For 12 point defects in crystals that contain oxygen we ran PBE calculations in the unnamed plane-wave code. The table shows the resulting maximum atomic spin moment and defect formation energy.

| crystal | crystal structure | defect | max. spin moment of an atom (μB) | defect formation energy (eV) |
|---|---|---|---|---|
| Ba2NaOsO6 | Fm-3m | O vacancy, cell of 29 atoms | 0.642 | 2.73 |
| Al3InO6 | R3 | In vacancy, cell of 39 atoms | 0.440 | 7.27 |
| LiCo2O4 | P2/m | O vacancy (5-fold site), cell of 27 atoms | 0.436 | 2.62 |
| HfZn2SnO6 | R3 | Zn vacancy (site 2 of 2), cell of 39 atoms | 0.205 | 5.13 |
| MnNiO3 | R-3 | Mn vacancy, cell of 39 atoms | 2.246 | 5.91 |
| HfZnFe2O6 | R3 | O vacancy (site 2 of 2), cell of 39 atoms | 3.494 | 4.03 |
| V2Mn2O7 | C2/m | O vacancy (2-fold site), cell of 32 atoms | 3.769 | 3.94 |
| ZrTi3O8 | C222 | Ti interstitial, cell of 37 atoms | 0.337 | -0.37 |
| ScAl2InO6 | R3 | Al vacancy (site 2 of 2), cell of 39 atoms | 0.356 | 11.69 |
| TiVO4 | Pc | O interstitial, cell of 37 atoms | 0.853 | 2.13 |
| BaSrHf2O6 | Cmmm | O interstitial, cell of 31 atoms | 1.079 | 2.77 |
| LiInSnO4 | Pmc2_1 | In vacancy, cell of 27 atoms | 0.551 | 8.37 |

We do not see any clear link between defect formation energy and maximum atomic spin moment for these crystals. The maximum atomic spin moment ranges from 0.205 μB for the Zn vacancy in HfZn2SnO6 up to 3.769 μB for the O vacancy in V2Mn2O7.

The defect energies are for neutral defects, with atoms exchanged with the pure elements.